### Calculated minimum direct gaps for crystals that contain lead

For this comparison I took 6 crystals that contain lead and calculated their minimum direct gaps with HSE06, using VASP 6.6.1. The geometries were relaxed beforehand, using PBEsol. The mean atomic mass in the table follows from the formula alone, not from any calculation.

| crystal | structure | minimum direct gap (eV) | mean atomic mass (u) |
|---|---|---|---|
| SiGe2PbO8 | P3m1 | 3.02 | 42.4 |
| Pb5Te4Se | R-3m | 1.00 | 162.5 |
| Sn4PbTe5 | I4/mmm | 0.20 | 132.0 |
| Cs2Pb2Br3Cl3 | P-4m2 | 2.37 | 102.6 |
| ZrSnPb2O6 | Pmm2 | 3.95 | 72.0 |
| ZnPb4TeSe4 | P3m1 | 1.46 | 133.8 |

The largest minimum direct gap in the table belongs to ZrSnPb2O6, at 3.95 eV, and the smallest to Sn4PbTe5, at 0.20 eV. The minimum direct gap and the mean atomic mass largely move against each other: the larger the one, the lower the other, as a rule. The tendency does not hold for Pb5Te4Se compared with Sn4PbTe5. Although the minimum direct gap of Pb5Te4Se is larger (1.00 eV against 0.20 eV), its mean atomic mass, 162.5 u, is higher than the 132.0 u of Sn4PbTe5. If I separate the 3 crystals that contain tellurium from the others, their mean minimum direct gap comes to 0.89 eV, compared with 3.11 eV. I should add that calculations of this kind say nothing about whether every one of these crystals can be made. Some exist only on paper.